Density of states near the Fermi level, change in volume per atom and distance to the site's neighbours of aluminium-doped crystals

Each row of the table is one of 8 aluminium-doped crystals. The columns give the density of states near the Fermi level, change in volume per atom and distance to the site's neighbours from r2SCAN calculations. VASP was used for all of them.

| crystal | crystal structure | defect | DOS within 0.4 eV of the Fermi level (states/eV per atom) | change in volume (%) | mean distance to neighbours (Å) |
|---|---|---|---|---|---|
| TaSiC2 | P6_3mc | Al-doped, cell of 32 atoms | 0.3 | 0.854 | 2.03 |
| Pd2Si | P-62m | Al-doped, cell of 27 atoms | 0.2 | 0.567 | 2.52 |
| GaW3 | Pm-3n | Al-doped, cell of 32 atoms | 0.4 | 0.031 | 2.78 |
| Ge5Sn3 | R3 | Al-doped, cell of 32 atoms | 0.3 | -0.024 | 2.58 |
| Ta2NbGe6 | C222 | Al-doped, cell of 36 atoms | 0.3 | -0.068 | 2.79 |
| CdO | rock salt | Al-doped, cell of 32 atoms | 0.0 | -1.651 | 2.00 |
| Cs4Au7Sn2 | R-3m | Al-doped, cell of 26 atoms | 0.2 | -1.839 | 2.60 |
| Mn3Sn | P6_3/mmc | Al-doped, cell of 24 atoms | 0.7 | -2.236 | 2.80 |

A higher density of states near the Fermi level usually means a larger distance to the site's neighbours in this table. The link is a tendency, not an exact one. Compare Al-doped TaSiC2 with Al-doped Cs4Au7Sn2. The density of states near the Fermi level of Al-doped TaSiC2 is higher, 0.3 states/eV per atom against 0.2 states/eV per atom. But the distance to the site's neighbours of Al-doped TaSiC2 is smaller, 2.03 Å against 2.60 Å. Of all crystals in the table, Al-doped Mn3Sn has the highest density of states near the Fermi level, at 0.7 states/eV per atom. The lowest density of states near the Fermi level belongs to Al-doped CdO, at 0.0 states/eV per atom.